Values of formation energy and lattice parameter c for 16 crystals of space group R-3c that contain oxygen follow. They were calculated with MACE-MPA-0+D3(BJ) in MACE.

| crystal | formation energy (eV/atom) | c (Å) |
|---|---|---|
| Cs6Br4O | -1.8286 | 17.384 |
| Rb6Br4O | -1.7832 | 16.464 |
| Rb3AuO2 | -1.0985 | 15.904 |
| K6Br4O | -1.8045 | 15.808 |
| LiNO3 | -1.2070 | 15.449 |
| MgCO3 | -2.2676 | 15.119 |
| In2O3 | -1.8039 | 14.700 |
| Sc2O3 | -3.7510 | 14.272 |
| Ga2O3 | -2.0809 | 13.471 |
| LaGaO3 | -2.9478 | 13.345 |
| LaAlO3 | -3.5835 | 13.101 |
| AlGaO3 | -2.5768 | 13.085 |
| LuGaO3 | -2.9116 | 12.728 |
| YAlO3 | -3.5489 | 12.654 |
| ScAlO3 | -3.4286 | 12.456 |
| NaPO3 | -1.8999 | 11.913 |

The formation energy is highest for Rb3AuO2 (-1.0985 eV/atom) and lowest for Sc2O3 (-3.7510 eV/atom). In most cases a crystal with a larger lattice parameter c also has a higher formation energy.

Sc2O3 is an exception: its lattice parameter c is larger than that of NaPO3 (14.272 Å against 11.913 Å), yet its formation energy is lower (-3.7510 eV/atom against -1.8999 eV/atom). Averaged over the 4 crystals that contain aluminium, the formation energy is -3.2845 eV/atom. Over the others it is -2.1154 eV/atom. With only one element changing down its group, the formation energy goes up and down: K6Br4O -1.8045 eV/atom, Rb6Br4O -1.7832 eV/atom, Cs6Br4O -1.8286 eV/atom.